Results for films that contain oxygen: density of states near the Fermi level and work function

Each row gives the calculated density of states near the Fermi level and work function for one of 12 films that contain oxygen. The calculations used HSE06, run in the unnamed plane-wave code. Prior to the calculations, each structure was relaxed using r2SCAN.

| crystal | crystal structure | film | DOS within 0.2 eV of the Fermi level (states/eV per atom) | work function (eV) |
|---|---|---|---|---|
| Ba2CuO3(100) | Immm | 7.5 Å | 0.216 | 2.0 |
| YWO4(010) | Cmmm | 10.3 Å | 0.233 | 3.7 |
| Ca2CuO3(100) | Immm | 9.7 Å | 0.176 | 3.1 |
| Mg2Sc6O(111) | Fm-3m | 15.6 Å | 0.622 | 3.9 |
| MoGeO2(11-20) | R-3m | 5.6 Å | 0.217 | 4.3 |
| Sr2Cu3O5(100) | Cmmm | 5.8 Å | 0.188 | 3.9 |
| AlWO4(010) | P2_1/c | 6.8 Å | 0.334 | 4.6 |
| ScWO4(010) | Cmmm | 13.9 Å | 0.224 | 4.4 |
| CrAg2O2(10-10) | P-3m1 | 5.0 Å | 0.198 | 5.0 |
| Cd5HgO6(010) | C2/m | 5.0 Å | 0.245 | 4.7 |
| ZrO(10-10) | P-62m | 12.1 Å | 0.342 | 3.7 |
| Sc6In2O(111) | Fm-3m | 5.1 Å | 0.989 | 4.1 |

Sc6In2O(111) shows the highest density of states near the Fermi level of the set, 0.989 states/eV per atom, and Ca2CuO3(100) the lowest, 0.176 states/eV per atom. Sorting by work function gives no consistent order in density of states near the Fermi level. The 3 crystals that contain scandium have a mean density of states near the Fermi level of 0.612 states/eV per atom, against 0.239 states/eV per atom for the others.